Table: work function and density of states near the Fermi level of films with (0001) faces

The table lists work function and density of states near the Fermi level for 6 films with (0001) faces, calculated with SCAN in GPAW. Relaxation was done separately, with PBEsol, ahead of these calculations.

```
crystal       crystal structure    film  work function (eV)  DOS within 0.2 eV of the Fermi level (states/eV per atom)
Li2AuP(0001)           P6_3/mmc  11.6 Å               1.762                                                       0.08
Au(0001)               P6_3/mmc  16.8 Å               5.331                                                       0.30
Cu(0001)                    hcp   8.3 Å               4.933                                                       0.34
Al(0001)               P6_3/mmc  16.4 Å               4.072                                                       0.45
TaMo4(0001)                R-3m   9.1 Å               4.013                                                       0.73
Zr(0001)                    hcp  15.4 Å               4.318                                                       1.15
```

Knowing the density of states near the Fermi level of a crystal here says little about its work function. Of all entries, Zr(0001) has the highest density of states near the Fermi level at 1.15 states/eV per atom, while Li2AuP(0001) has the lowest at 0.08 states/eV per atom.